### Table of calculated density, band gap and Poisson's ratio: crystals of four elements

Listed below are the density, band gap and Poisson's ratio of 10 crystals of four elements, as calculated with HSE06 in the unnamed plane-wave code.

```
crystal,structure,density (g/cm³),band gap (eV),Poisson's ratio
TaNbAl10Pt4,Cmmm,9.014,0.0,0.298
MnCd2Re5Ge4,Cmmm,11.605,0.0,0.283
BaAuSi2Ge,I4mm,7.227,0.0,0.214
KBaTa2O6,Fm-3m,8.016,0.0,0.258
HfZn3AlGa2,C2/m,7.044,0.0,0.235
Zn3Si2GeP6,C2,3.648,1.4,0.241
AlGaAu2O4,R-3m,9.945,1.4,0.332
Ag2AsPN4,I-4,6.620,2.7,0.314
AlGaCu2O4,R-3m,5.705,2.9,0.321
TaNbIn2O8,P2,7.258,5.0,0.327
```

The Poisson's ratio is highest for AlGaAu2O4 (0.332) and lowest for BaAuSi2Ge (0.214). Crystals with a larger band gap tend to have a higher Poisson's ratio as well. One deviation is seen for Zn3Si2GeP6 compared with TaNbAl10Pt4: the band gap is larger for Zn3Si2GeP6 (1.4 eV) than for TaNbAl10Pt4 (0.0 eV), whereas the Poisson's ratio of Zn3Si2GeP6 (0.241) is lower than that of TaNbAl10Pt4 (0.298). Likewise, the band gap of AlGaCu2O4 is larger than that of AlGaAu2O4 (2.9 eV compared with 1.4 eV), whereas its Poisson's ratio is lower (0.321 against 0.332). The 3 crystals that contain germanium have a mean Poisson's ratio of 0.246, compared with 0.298 for the remaining crystals.